Listed: 10 crystals of three elements, with their volumes per atom from vdW-DF-cx calculations in VASP 6.6.1. Unlike the other columns, the mean atomic mass is not a result of the calculations but of the formula.

| crystal | structure | mean atomic mass (u) | volume per atom (Å³) |
|---|---|---|---|
| NbAl10W | P312 | 45.55 | 15.698 |
| InAlN2 | R-3m | 42.45 | 10.495 |
| MoTeS | R3m | 85.20 | 20.782 |
| Sn2PbP2 | P-4m2 | 101.31 | 24.575 |
| Na2Se2S | Cmc2_1 | 47.20 | 23.467 |
| WSeS | P-6m2 | 98.29 | 18.898 |
| NbAu3Se4 | P-43m | 124.96 | 26.868 |
| SrTiO3 | cubic perovskite | 36.70 | 11.921 |
| Sc2AlN3 | I4/mmm | 26.49 | 10.437 |
| HgPbSe2 | P-4m2 | 141.43 | 34.180 |

The mean atomic mass tends to be higher where the volume per atom is larger. Counterexample: Na2Se2S and WSeS. Volume per atom: 23.467 Å³ and 18.898 Å³. Mean atomic mass: 47.20 u and 98.29 u. So Na2Se2S has the larger volume per atom and yet the lower mean atomic mass. The volume per atom is largest for HgPbSe2 (34.180 Å³) and smallest for Sc2AlN3 (10.437 Å³). The 3 crystals that contain aluminium have a mean volume per atom of 12.210 Å³, the others one of 22.956 Å³.